**Comparing crystals that contain oxygen by band gaps**

This page gives calculated band gaps for 13 crystals that contain oxygen. The calculations were done in VASP 6.6.1 at the HSE06 level. The crystal structures had been relaxed with r2SCAN before these calculations. Unlike the other columns, the mean atomic mass needs no calculation beyond the formula.

| crystal | band gap (eV) | mean atomic mass (u) |
|---|---|---|
| BaNbO3 (P6_3/mmc) | 0.0 | 55.6 |
| Al2SnPbO6 (R3) | 2.5 | 47.6 |
| SrTiAl2O6 (I-42m) | 2.8 | 28.5 |
| LaLu2YO6 (P4/mmm) | 3.0 | 67.4 |
| MgZn2O3 (Cmc2_1) | 3.1 | 33.8 |
| FeSbO3 (R3m) | 3.3 | 45.1 |
| NbAlO4 (P-4m2) | 3.6 | 30.6 |
| Ba3HfGeO7 (I4mm) | 4.0 | 64.6 |
| V2Pb3O8 (C2) | 4.0 | 65.5 |
| Ba2LaTaO6 (C2/m) | 5.1 | 69.1 |
| CaHfO3 (P6_3/mmc) | 5.2 | 53.3 |
| SrHfO3 (R-3) | 6.2 | 62.8 |
| GaPO4 (P3_121) | 6.7 | 27.4 |

- The largest band gap in the table belongs to GaPO4 (6.7 eV), the smallest band gap to BaNbO3 (0.0 eV).
- We see no clear connection between the mean atomic mass and the band gap here.
- Crystals that contain hafnium (3 of them) have a mean band gap of 5.1 eV, compared with 3.4 eV for the others.